# Volume per atom and elastic constant C44 of crystals that contain yttrium

The volume per atom and elastic constant C44 of 10 crystals that contain yttrium were calculated with rev-vdW-DF2, using CP2K, and are collected in the table.

| crystal | volume per atom (Å³) | C44 (GPa) |
|---|---|---|
| Li3Y (Fm-3m) | 23.452 | 4.82 |
| YSb (rock salt) | 29.774 | 25.30 |
| YAs (rock salt) | 24.545 | 39.83 |
| CaYAsS (P4/mmm) | 23.789 | 40.00 |
| YZn (CsCl type) | 22.544 | 43.65 |
| YAuSn (half-Heusler) | 25.333 | 45.48 |
| YAl2 (cubic Laves) | 20.262 | 53.70 |
| YGaN2 (R-3m) | 12.200 | 55.34 |
| YN (rock salt) | 14.685 | 124.02 |
| YB2 (P6/mmm) | 12.056 | 165.01 |

The smallest volume per atom in the table is that of YB2 (12.056 Å³), and the largest volume per atom is that of YSb (29.774 Å³). The data show a tendency for the elastic constant C44 to be lower in crystals whose volume per atom is larger. YAuSn and Li3Y depart from this tendency. YAuSn has the larger volume per atom (25.333 Å³ against 23.452 Å³), yet its elastic constant C44 (45.48 GPa) is higher than that of Li3Y (4.82 GPa).